### Mean nearest-neighbour distance, work function and density of states near the Fermi level computed for films with (111) faces

For 16 films with (111) faces I have put together the mean nearest-neighbour distance, work function and density of states near the Fermi level below. None of these numbers are measured. They come from PBEsol calculations run in VASP.

```
crystal         crystal structure                     film  mean nearest-neighbour distance (Å)  work function (eV)  DOS within 0.2 eV of the Fermi level (states/eV per atom)
Pt(111)                       fcc                   20.5 Å                                 2.76               5.789                                                      1.848
TiPt3(111)                      –   9 Å, Pt at the surface                                 2.63               5.356                                                      0.495
Au(111)                       fcc                    9.4 Å                                 2.88               5.276                                                      0.302
Ni(111)                       fcc                    8.0 Å                                 2.43               5.223                                                      1.763
Co(111)                       fcc                   10.0 Å                                 2.41               5.200                                                      1.124
Cu(111)                         –   8 Å, Cu at the surface                                 2.50               4.895                                                      0.330
Ta6Au(111)                      –  13 Å, Au at the surface                                 2.75               4.655                                                      1.188
Rh2P(111)            antifluorite                    9.5 Å                                 2.36               4.618                                                      0.431
HfAl3(111)             Cu3Au type                   21.1 Å                                 2.83               4.430                                                      0.401
TiAg3(111)             Cu3Au type                    4.7 Å                                 2.69               4.404                                                      1.223
W(111)                          –    7 Å, W at the surface                                 2.59               4.354                                                      0.917
Ni3Cu2Si4(111)                  –   9 Å, Cu at the surface                                 2.24               4.322                                                      0.413
TaIn3(111)                      –   9 Å, Ta at the surface                                 2.87               4.300                                                      1.293
Mo(111)                       bcc                    6.3 Å                                 2.60               4.009                                                      1.057
Mg6Sc5In9(111)                  –  13 Å, Mg at the surface                                 3.06               3.816                                                      0.809
LaInPb2(111)                    –   8 Å, Pb at the surface                                 3.29               3.704                                                      0.497
```

There is no clear pattern linking the density of states near the Fermi level to the work function in these data. Pt(111) has the highest density of states near the Fermi level in the table, at 1.848 states/eV per atom. The lowest density of states near the Fermi level belongs to Au(111), at 0.302 states/eV per atom. A similar density of states near the Fermi level does not guarantee a similar work function. TiPt3(111) and LaInPb2(111) sit at 0.495 states/eV per atom and 0.497 states/eV per atom, yet their work function values are 5.356 eV and 3.704 eV.